Gap between filled and empty levels and maximum atomic spin moment, calculated for point defects in crystals that contain aluminium

For each of 19 point defects in crystals that contain aluminium, the table gives the gap between filled and empty levels and maximum atomic spin moment as calculated with r2SCAN in VASP 6.6.1. All structures were relaxed with PBE before these calculations.

| crystal | crystal structure | defect | gap between filled and empty levels (eV) | max. spin moment of an atom (μB) |
|---|---|---|---|---|
| Al2AsP | P3m1 | As vacancy, cell of 35 atoms | 0.000 | 0.061 |
| YScAlN3 | P3m1 | C-doped, cell of 24 atoms | 0.000 | 0.317 |
| AlSb | zinc blende | Sb vacancy, cell of 31 atoms | 0.000 | 0.051 |
| GaAl3N4 | Cm | N vacancy (site 6 of 8), cell of 31 atoms | 0.000 | 0.152 |
| AlInSbAs | R3m | Sb vacancy, −1.2% biaxial strain in the (0001) plane, cell of 27 atoms | 0.000 | 0.123 |
| AlTlAsP | R3m | Ti-doped, cell of 32 atoms | 0.000 | 0.641 |
| AlFe2BiO6 | R3 | Sn-doped, cell of 40 atoms | 0.000 | 3.979 |
| AlBN2 | P-4m2 | Zn-doped, cell of 32 atoms | 0.000 | 0.129 |
| MgAlGaO4 | Imma | Ga vacancy, cell of 27 atoms | 0.000 | 0.389 |
| Al2O3 | R3m | Zn-doped, cell of 35 atoms | 0.000 | 0.201 |
| Al4SbAs3 | P-43m | Sb vacancy, cell of 31 atoms | 0.000 | 0.053 |
| Al2Ga3InN6 | P3m1 | Ga vacancy (site 2 of 3), cell of 35 atoms | 0.028 | 0.519 |
| Al4As3P | Pmm2 | P vacancy, cell of 31 atoms | 0.060 | 0.095 |
| AlN | – | N vacancy, sheet, cell of 31 atoms | 0.339 | 0.028 |
| Al2SbAs | Cm | Sb vacancy (site 1 of 2), cell of 31 atoms | 0.481 | 0.128 |
| ScAlN2 | P-4m2 | Sc vacancy, cell of 31 atoms | 0.665 | 0.467 |
| YAl3N4 | P3m1 | C-doped, cell of 32 atoms | 0.693 | 0.313 |
| Al5GaN6 | R3 | Al vacancy (site 1 of 3), cell of 47 atoms | 0.850 | 0.466 |
| AlInO3 | R32 | 16.7% N | 1.096 | 0.551 |

Values of maximum atomic spin moment range from 0.028 μB for the N vacancy in AlN to 3.979 μB for Sn-doped AlFe2BiO6. The gap between filled and empty levels does not follow the maximum atomic spin moment in any clear way here. With maximum atomic spin moment values of 0.129 μB and 0.128 μB, Zn-doped AlBN2 and the Sb vacancy in Al2SbAs are nearly matched, while their gap between filled and empty levels values of 0.000 eV and 0.481 eV are not. Averaged over the 4 crystals that contain oxygen, the maximum atomic spin moment is 1.280 μB. The remaining crystals average 0.236 μB.